For 10 films with (10-10) faces, surface energy and mean nearest-neighbour distance were calculated with PET-OMAD-S in UPET 0.3.1. The table sums up what came out.

| crystal | crystal structure | film | surface energy (J/m²) | mean nearest-neighbour distance (Å) |
|---|---|---|---|---|
| CuAu5Sn6(10-10) | P-3m1 | 7.5 Å | 0.68 | 2.70 |
| ZnS(10-10) | P6_3mc | 11.1 Å | 0.86 | 2.24 |
| InP(10-10) | wurtzite | 10.8 Å | 0.61 | 2.51 |
| ZnTe(10-10) | wurtzite | 3.8 Å | 0.26 | 2.57 |
| MgO(10-10) | P6_3/mmc | 15.1 Å | 1.16 | 2.00 |
| Al(10-10) | P6_3/mmc | 9.9 Å | 0.97 | 2.82 |
| BaAu5(10-10) | P6/mmm | 4.0 Å | 1.12 | 2.80 |
| WC(10-10) | wurtzite | 10.8 Å | 1.82 | 2.01 |
| ZrHf(10-10) | R-3m | 5.4 Å | 1.63 | 2.95 |
| WMoSi2(10-10) | P-3m1 | 5.4 Å | 2.21 | 2.50 |

ZrHf(10-10) comes out on top for mean nearest-neighbour distance with 2.95 Å, while MgO(10-10) sits at the bottom with 2.00 Å. We could not find any clear link between surface energy and mean nearest-neighbour distance in these results.